### Elastic constant C44, elastic constant C13 and Poisson's ratio for a set of crystals that contain zirconium

The table lists the elastic constant C44, elastic constant C13 and Poisson's ratio of 7 crystals that contain zirconium. All values were calculated with MACE-MPA-0 in MACE 0.3.16.

```
crystal             C44 (GPa)  C13 (GPa)  Poisson's ratio
Zr2Hf2NbO10 (R-3m)      164.8        218            0.331
ZrTaN2 (P-6m2)          131.6        176            0.281
ZrCrRu2 (P4/mmm)         66.7        154            0.355
Zr2Hf2C3N (R3m)         190.9        146            0.217
Zr2VCN2 (I4mm)          107.5        125            0.260
Zr2CN (P4/mmm)          162.8        122            0.216
ZrCdO3 (R-3)             27.2         84            0.368
```

- At the top of the range in Poisson's ratio stands ZrCdO3, with 0.368. At the bottom stands Zr2CN, with 0.216.
- Crystals with a higher elastic constant C44 mostly have a lower Poisson's ratio. There are exceptions.
- Zr2Hf2NbO10 does not fit the pattern when set beside Zr2VCN2. Its elastic constant C44 is higher (164.8 GPa against 107.5 GPa). Its Poisson's ratio is higher (0.331 against 0.260).
- For Zr2Hf2NbO10 and Zr2CN, the elastic constant C44 is nearly the same, 164.8 GPa against 162.8 GPa. The Poisson's ratio differs clearly, 0.331 against 0.216.
- The mean Poisson's ratio is 0.243 for the 4 crystals that contain nitrogen. It is 0.351 for the remaining crystals.